The table lists the Young's modulus and bulk modulus of 11 crystals of space group Cm, as calculated with PBE in VASP 6.6.1.

| crystal | Young's modulus (GPa) | bulk modulus (GPa) |
|---|---|---|
| CsK3Se6 | 17.80 | 13 |
| Zn2CdHgS4 | 59.04 | 58 |
| AlGaInAs3 | 86.11 | 58 |
| Y2ScNbO7 | 94.36 | 109 |
| Al4SbAsP2 | 99.44 | 68 |
| Zn3Be3Se2S4 | 105.11 | 74 |
| MgZnO2 | 118.49 | 122 |
| Sc2SiGeO7 | 157.18 | 144 |
| Al6AsPN4 | 191.49 | 133 |
| NaSiGeN3 | 238.65 | 159 |
| Sc2AlGaN4 | 305.28 | 198 |

At the top of the range in Young's modulus stands Sc2AlGaN4 with 305.28 GPa. At the bottom stands CsK3Se6 with 17.80 GPa. Crystals with a higher Young's modulus mostly have a higher bulk modulus as well. One exception is given by Al4SbAsP2 and Y2ScNbO7, with values of Young's modulus of 99.44 GPa and 94.36 GPa and values of bulk modulus of 68 GPa and 109 GPa. Here the crystal with the higher Young's modulus, Al4SbAsP2, has the lower bulk modulus. The mean Young's modulus is 245.14 GPa for the 3 crystals that contain nitrogen and 92.19 GPa for all others.